Computed minimum direct gap, electron affinity and ionisation energy of films that contain silicon

Collected below are the minimum direct gap, electron affinity and ionisation energy of 12 films that contain silicon, obtained from AM05 calculations carried out with SIESTA. The crystal structures had been relaxed beforehand with PBEsol.

```
crystal         crystal structure              film  minimum direct gap (eV)  electron affinity (eV)  ionisation energy (eV)
Lu2Si2O7(110)                C2/m            10.6 Å                      4.3                     2.2                     6.5
MgSiN2(100)                Pna2_1            13.2 Å                      2.4                     2.2                     4.6
Si3Ge2(001)                  C2/m   5.3 Å, H-capped                      2.3                     2.9                     5.1
SiSn(010)                      Cm   4.2 Å, H-capped                      1.9                     2.9                     4.8
ZnSiN2(100)                Pna2_1            13.1 Å                      2.2                     3.3                     5.5
SiC(110)              zinc blende  15.4 Å, H-capped                      1.6                     3.4                     5.0
Si2Sn(101)               I4_1/amd   8.0 Å, H-capped                      0.9                     3.5                     4.3
SiGe(001)                    C2/c  11.1 Å, H-capped                      1.2                     3.5                     4.7
Si3N4(0001)                P6_3/m             5.8 Å                      2.3                     3.8                     6.0
CdSiCS(11-20)                P3m1             8.3 Å                      0.9                     3.8                     4.4
SnGeSiC(11-20)               P3m1             3.7 Å                      0.8                     3.9                     4.7
Si3Ge2C(11-20)               P3m1             3.6 Å                      0.7                     4.2                     4.8
```

Of the crystals listed, 4 contain carbon. Their mean electron affinity is 3.8 eV, against 3.0 eV for the remainder. The table shows a general tendency for the minimum direct gap to decrease with increasing electron affinity, even if individual crystals depart from it. A comparison of Si3N4(0001) with SiC(110) runs the other way. With 3.8 eV against 3.4 eV, the electron affinity of Si3N4(0001) is larger, while its minimum direct gap, 2.3 eV against 1.6 eV, is larger.